# Density, volume per atom and formation energy of crystals of space group Pm-3m that contain silver

We calculated the density, volume per atom and formation energy of 7 crystals of space group Pm-3m that contain silver at the PBEsol level with GPAW 26.7.0. The values are listed in the table below. Unlike the other columns, the mean atomic mass is obtained from the formula alone and not from the calculations.

```
crystal	density (g/cm³)	volume per atom (Å³)	mean atomic mass (u)	formation energy (eV/atom)
Cs3AgCl4	3.713	36.243	81	-1.45
CsAg3Cl4	4.839	25.666	75	-0.55
Li4ZnGa3Ag8	7.997	15.123	73	-0.24
Li4Zn3GaAg8	7.990	15.023	72	-0.20
Ag3SbTe4	7.881	25.173	119	0.08
NbCo2Ag	9.762	13.550	80	0.10
MgAg3C	7.595	15.739	72	0.53
```

The values of volume per atom span the interval between 13.550 Å³, for NbCo2Ag, and 36.243 Å³, for Cs3AgCl4. In most cases, a crystal whose volume per atom is larger has a density that is lower. Li4ZnGa3Ag8 and Li4Zn3GaAg8 provide a counterexample. The volume per atom of Li4ZnGa3Ag8 is larger (15.123 Å³ against 15.023 Å³), but the density of Li4ZnGa3Ag8 is higher (7.997 g/cm³ against 7.990 g/cm³).